For 8 crystals that contain lutetium, the density of states near the Fermi level and density were calculated with PBEsol, using GPAW 26.7.0, and are collected in the table.

| crystal | structure | DOS within 0.2 eV of the Fermi level (states/eV per atom) | density (g/cm³) |
|---|---|---|---|
| LuS | NiAs type | 0.59 | 9.0 |
| LuIn3 | Cu3Au type | 0.42 | 9.4 |
| LuTe | rock salt | 0.54 | 9.6 |
| LuYAg6 | R-3m | 0.56 | 9.9 |
| LuCuSn | P6_3mc | 0.15 | 10.0 |
| LuInCu2 | Heusler | 0.33 | 10.3 |
| LuIn2Pt | P4/mmm | 0.54 | 12.3 |
| LuRu | CsCl type | 1.09 | 12.9 |

Within this set, the density of states near the Fermi level and the density vary without a clear connection. The density is highest for LuRu and lowest for LuS, with values of 12.9 g/cm³ and 9.0 g/cm³ respectively.